Crystals that contain rhodium: density and maximum atomic spin moment

For 17 crystals that contain rhodium, the table gives the density and maximum atomic spin moment as calculated with PBE in GPAW.

| crystal | structure | density (g/cm³) | max. spin moment of an atom (μB) |
|---|---|---|---|
| CoNiRh4S8 | F-43m | 5.67 | 0.90 |
| Cu2PdRh3 | P-62m | 10.80 | 0.43 |
| MnRh2Si | Heusler | 8.88 | 3.56 |
| MnNiRhPb | F-43m | 11.20 | 3.64 |
| CuRh | Pmma | 10.32 | 0.66 |
| Co9Rh2Ir | P-62m | 10.66 | 1.83 |
| NiCuRh | P3m1 | 9.88 | 0.71 |
| Co9RhIr2 | P-62m | 11.64 | 1.79 |
| NiCuRh | I4mm | 9.92 | 0.66 |
| Fe3RhN | Pm-3m | 8.25 | 2.60 |
| CoRh | WC type | 10.41 | 1.97 |
| CoRh | P-3m1 | 10.51 | 1.82 |
| CoRh | R-3m | 10.42 | 1.90 |
| Co2RhRu | P4/mmm | 10.77 | 1.14 |
| MnNiRhSn | F-43m | 9.35 | 3.57 |
| MnNiRhGe | F-43m | 9.03 | 3.44 |
| Co3Rh | Cu3Au type | 9.68 | 1.82 |

In the table, Co9RhIr2 has the highest density, at 11.64 g/cm³, and CoNiRh4S8 has the lowest density, at 5.67 g/cm³. No clear connection between the maximum atomic spin moment and the density can be seen here. Along MnNiRhGe 9.03 g/cm³, MnNiRhSn 9.35 g/cm³, MnNiRhPb 11.20 g/cm³, the density grows at each step as one element is replaced by the next in its group.